Each row is one of 14 point defects in crystals that contain gallium, with its maximum shift of a host atom and density of states near the Fermi level as calculated with PBE in the unnamed plane-wave code.

| crystal | crystal structure | defect | max. shift of a host atom (Å) | DOS within 0.4 eV of the Fermi level (states/eV per atom) |
|---|---|---|---|---|
| Al5Ga3Au4 | P-43m | Ga vacancy, cell of 23 atoms | 0.1 | 0.35 |
| ZrGa3 | I4/mmm | B interstitial, cell of 33 atoms | 0.4 | 0.30 |
| Al5GaAs6 | C2/m | Ga-on-Al antisite (site 3 of 3), cell of 36 atoms | 0.1 | 0.29 |
| Li2Zn2GaSb | Pm | Ga-on-Sb antisite (next to 6 Li and 5 Zn), cell of 36 atoms | 0.6 | 0.24 |
| GaBi | zinc blende | Cu interstitial, cell of 33 atoms | 0.1 | 0.15 |
| GaAlSb2 | C2/m | H interstitial, cell of 33 atoms | 0.2 | 0.39 |
| GaIn6Sb7 | R3m | In-on-Sb antisite (site 2 of 7), cell of 42 atoms | 0.1 | 0.16 |
| GaIn6Sb | P-6m2 | H interstitial, cell of 25 atoms | 0.7 | 0.47 |
| GaInAg9Bi | P3m1 | Ag interstitial, cell of 37 atoms | 2.5 | 0.29 |
| Ga2SbP | R3m | H interstitial, cell of 29 atoms | 0.5 | 0.13 |
| Ga2InAu2 | P6_3/mmc | Ga vacancy, cell of 29 atoms | 0.1 | 0.38 |
| GaInCuO4 | R3m | In vacancy, cell of 27 atoms | 0.2 | 0.43 |
| Y2Ga8Co | P4/mmm | Ga vacancy (site 3 of 3), cell of 32 atoms | 0.1 | 0.38 |
| Li2Ga4PtRh | R-3m | C interstitial, cell of 33 atoms | 0.6 | 0.30 |

If we look down the density of states near the Fermi level column, the H interstitial in GaIn6Sb has the highest density of states near the Fermi level, 0.47 states/eV per atom, while the H interstitial in Ga2SbP has the lowest density of states near the Fermi level, 0.13 states/eV per atom. Knowing the density of states near the Fermi level of one of these crystals wouldn't let us guess its maximum shift of a host atom with any confidence.